### Energy above the bulk and minimum direct gap in sheets that contain bismuth

Calculations with optB88-vdW in CP2K gave the energy above the bulk and minimum direct gap of 7 sheets that contain bismuth. The table shows the results.

\begin{tabular}{lrrr}
\hline
crystal & form & energy above the bulk (J/m²) & minimum direct gap (eV) \\
\hline
BiSbTe2Se & 3 layers & 0.360 & 0.41 \\
GeBiSbTe4 & single layer & 0.401 & 0.58 \\
SrBiS2F & single layer & 0.612 & 0.94 \\
BiSbTeSe2 & single layer & 0.406 & 1.16 \\
PbBi2Te4 & single layer & 0.365 & 1.32 \\
BiSbBr6 & 2 layers & 0.260 & 2.48 \\
Bi4BrCl3O4 & single layer & 0.462 & 2.56 \\
\hline
\end{tabular}

SrBiS2F has the highest energy above the bulk in the table, 0.612 J/m². BiSbBr6 has the lowest, 0.260 J/m². There is no clear trend between the minimum direct gap and the energy above the bulk among these crystals. The mean energy above the bulk is 0.357 J/m² for the 4 crystals that contain antimony. It is 0.480 J/m² for the remaining ones.